Calculated distance to the site's neighbours and change in volume per atom of copper-doped crystals

For 10 copper-doped crystals, the table gives the distance to the site's neighbours and change in volume per atom as we calculate them with EAM, using LAMMPS 22 Jul 2025.

| crystal | crystal structure | defect | mean distance to neighbours (Å) | change in volume (%) |
|---|---|---|---|---|
| AlPt | P2_13 | Cu-doped, cell of 32 atoms | 2.59 | -0.7 |
| FeNi | P4/mmm | Cu-doped, cell of 32 atoms | 2.54 | 0.1 |
| Fe6NiPt | Fm-3m | Cu-doped, cell of 32 atoms | 2.56 | 0.3 |
| Ti | hcp | Cu-doped, cell of 36 atoms | 2.89 | -1.0 |
| AlFe3 | Fm-3m | Cu-doped, cell of 32 atoms | 2.55 | 0.3 |
| Au | bcc | Cu-doped, cell of 32 atoms | 2.69 | -1.5 |
| Al3Ag | Cmmm | Cu-doped, cell of 32 atoms | 2.82 | -0.8 |
| AgAu7 | Fm-3m | Cu-doped, cell of 32 atoms | 2.84 | -0.9 |
| AuPt3 | Cu3Au type | Cu-doped, cell of 32 atoms | 2.74 | -1.2 |
| FePd3 | Cu3Au type | Cu-doped, cell of 32 atoms | 2.69 | -0.5 |

Cu-doped Ti has the largest distance to the site's neighbours in the table, 2.89 Å, and Cu-doped FeNi has the smallest distance to the site's neighbours, 2.54 Å. Sorting the rows by distance to the site's neighbours shows that the change in volume per atom mostly drops along the way, so a larger distance to the site's neighbours tends to mean a smaller change in volume per atom. The tendency does not hold for Cu-doped AgAu7 and Cu-doped Au. Although Cu-doped AgAu7 has the larger distance to the site's neighbours of the two, 2.84 Å against 2.69 Å, its change in volume per atom of -0.9 % is larger than the -1.5 % of Cu-doped Au. Averaged over the 4 crystals that contain iron, the distance to the site's neighbours is 2.58 Å, against 2.76 Å for the remaining crystals.